Calculated ionisation energy, minimum direct gap and electron affinity of films that contain carbon

Using VASP with SCAN, ionisation energy, minimum direct gap and electron affinity were computed for 8 films that contain carbon, and these values make up the table below. Before these calculations, all structures were relaxed with a different method, r2SCAN.

```
crystal         crystal structure             film  ionisation energy (eV)  minimum direct gap (eV)  electron affinity (eV)
SiC(110)              zinc blende  4.6 Å, H-capped                    5.43                    3.284                   2.355
Na2PtC2(11-20)              P-3m1            9.1 Å                    3.54                    0.266                   3.285
CaC2(001)                  I4/mmm           15.8 Å                    6.39                    1.896                   4.495
MgC2(001)                  I4/mmm           11.2 Å                    7.08                    2.905                   4.404
GeSiC2(100)                 P-4m2  4.7 Å, H-capped                    5.06                    3.231                   2.014
CaCd2C3N6(010)               C2/m            5.3 Å                    5.39                    2.810                   2.729
CO2(100)                 P4_12_12            8.1 Å                    8.75                    5.379                   3.404
Mg2C(110)            antifluorite           11.5 Å                    4.10                    0.720                   3.375
```

At the top of the range stands CO2(100), with a minimum direct gap of 5.379 eV. At the bottom stands Na2PtC2(11-20), with 0.266 eV. As a rule, though not without exceptions, a higher ionisation energy goes together with a larger minimum direct gap in this table. Against the tendency, CaC2(001) combines a higher ionisation energy than GeSiC2(100) (6.39 eV against 5.06 eV) with a minimum direct gap that is smaller (1.896 eV against 3.231 eV). MgC2(001) and SiC(110) do not follow the tendency either. Here MgC2(001) has the higher ionisation energy, at 7.08 eV against 5.43 eV for SiC(110), while its minimum direct gap is smaller, with 2.905 eV against 3.284 eV.